**Volume per atom, bulk modulus and Young's modulus of crystals of space group C2/m that contain oxygen**

We look at the volume per atom, bulk modulus and Young's modulus of 15 crystals of space group C2/m that contain oxygen. The numbers are calculated, not measured. The method is MACE-MPA-0, and the program is MACE.

| crystal | volume per atom (Å³) | bulk modulus (GPa) | Young's modulus (GPa) |
|---|---|---|---|
| Mg2SiGeO6 | 8.925 | 183.30 | 205.65 |
| Mg4ZnO5 | 9.738 | 152.03 | 245.73 |
| Mn3CrO8 | 9.809 | 181.71 | 229.13 |
| Mg9Zn2CdO12 | 10.073 | 148.67 | 217.12 |
| Mg9ZnCd2O12 | 10.353 | 145.93 | 209.69 |
| SiGeSn2O8 | 10.645 | 206.08 | 291.31 |
| Sc3Ga4InO12 | 11.522 | 167.07 | 198.69 |
| Zr2TiTaO8 | 12.390 | 198.62 | 225.58 |
| GdAlO3 | 13.271 | 139.85 | 161.15 |
| Cu2SeO5 | 13.381 | 60.88 | 43.44 |
| Mg2CuHg3O6 | 13.799 | 90.65 | 79.85 |
| YInCu2O4 | 15.187 | 113.18 | 87.34 |
| LaNbPb2O6 | 15.913 | 97.08 | 100.99 |
| InAg7O4 | 19.020 | 41.37 | 4.69 |
| Bi4PClO4 | 20.238 | 43.62 | 57.33 |

SiGeSn2O8 has the highest Young's modulus here, 291.31 GPa. InAg7O4 has the lowest, 4.69 GPa. A higher bulk modulus usually means a higher Young's modulus in this table. The link is a tendency, not an exact one.

Mg2SiGeO6 and Mg4ZnO5 do not fit the tendency. Mg2SiGeO6 has a higher bulk modulus (183.30 GPa, against 152.03 GPa for Mg4ZnO5). Its Young's modulus is lower all the same (205.65 GPa, against 245.73 GPa). Consider the 3 crystals that contain copper. Their Young's modulus averages 70.21 GPa. For all other crystals, the average is 178.92 GPa.